**Computed phonon-limited resistivity at 300 K and Drude plasma energy for crystals of space group I4/mmm**

The table below lists the phonon-limited resistivity at 300 K and Drude plasma energy of 8 crystals of space group I4/mmm, calculated with r2SCAN in the unnamed code.

| crystal | resistivity from phonons at 300 K (μΩ cm) | Drude plasma energy (eV) |
|---|---|---|
| Au3Pt | 2.7 | 6.90 |
| TiAl3 | 9.5 | 4.38 |
| CuPt2 | 10.5 | 6.81 |
| NbNi3 | 11.0 | 4.25 |
| Hf2TaC3 | 16.5 | 5.71 |
| Pt3W | 17.8 | 5.17 |
| V2Sn | 25.9 | 3.89 |
| MgZr3 | 67.3 | 2.34 |

The phonon-limited resistivity at 300 K ranges from 2.7 μΩ cm for Au3Pt to 67.3 μΩ cm for MgZr3. A tendency can be observed for the Drude plasma energy to be lower in crystals whose phonon-limited resistivity at 300 K is higher, though not without exceptions. The tendency does not hold for Hf2TaC3 and TiAl3. The phonon-limited resistivity at 300 K is 16.5 μΩ cm for Hf2TaC3 and 9.5 μΩ cm for TiAl3, but the Drude plasma energy of Hf2TaC3, 5.71 eV, is higher than the 4.38 eV of TiAl3. Another case of this kind concerns Pt3W and NbNi3. Of the two, Pt3W has the higher phonon-limited resistivity at 300 K, 17.8 μΩ cm as opposed to 11.0 μΩ cm, whereas its Drude plasma energy is higher: 5.17 eV against 4.25 eV for NbNi3.